### Table of work function, mean nearest-neighbour distance, density of states near the Fermi level and surface energy for films that contain silicon

PBE calculations in CP2K 2026.2 give the work function, mean nearest-neighbour distance, density of states near the Fermi level and surface energy of the 16 films that contain silicon listed here.

```
crystal	crystal structure	film	work function (eV)	mean nearest-neighbour distance (Å)	DOS within 0.2 eV of the Fermi level (states/eV per atom)	surface energy (J/m²)
CoNiSi2(100)	P2_1	8.8 Å	5.0	2.275	0.60	1.952
Pd2SiGe(001)	P2_1	21.4 Å	4.3	2.476	0.36	0.801
WSi2(100)	I4/mmm	6.5 Å	5.0	2.554	0.70	2.736
PdPtSi(100)	I-4m2	6.1 Å	4.9	2.435	0.23	1.235
HfCo2Si2(100)	I4/mmm	7.5 Å	4.6	2.339	0.97	2.673
VSi2(0001)	P6_422	12.6 Å	4.3	2.485	0.84	2.182
NiSi(100)	Pnma	15.3 Å	4.8	2.289	0.43	2.150
Pt2Si(101)	I4/mmm	9.8 Å	5.1	2.425	0.31	1.319
TiPdSi2(001)	P2_1/m	13.7 Å	4.8	2.444	0.55	1.823
TiNbSi2(100)	Immm	3.6 Å	3.6	2.541	1.17	1.975
WSiGe(100)	I4mm	9.8 Å	4.9	2.610	0.58	2.253
HfTiSi2(010)	Pmn2_1	19.9 Å	2.7	2.518	0.44	2.626
TiTaSi4(010)	P2/c	8.6 Å	4.3	2.557	0.65	2.349
TiIrSi2(010)	P2_1/m	4.0 Å	5.0	2.515	0.56	1.480
NiPdSi2(010)	Pmn2_1	5.4 Å	4.9	2.352	0.69	1.656
ZrNiSi2(100)	Pmn2_1	7.7 Å	4.2	2.430	0.35	1.364
```

At 1.17 states/eV per atom, the density of states near the Fermi level of TiNbSi2(100) is the highest in the table. At 0.23 states/eV per atom, that of PdPtSi(100) is the lowest. In most cases, the crystals with the higher surface energy also have the higher density of states near the Fermi level. Compare HfTiSi2(010) with NiPdSi2(010): surface energy 2.626 J/m² against 1.656 J/m², density of states near the Fermi level 0.44 states/eV per atom against 0.69 states/eV per atom. The surface energy of HfTiSi2(010) is higher, and still its density of states near the Fermi level is lower. CoNiSi2(100) and TiNbSi2(100) have nearly the same surface energy, 1.952 J/m² and 1.975 J/m², but clearly different densities of states near the Fermi level, 0.60 states/eV per atom and 1.17 states/eV per atom.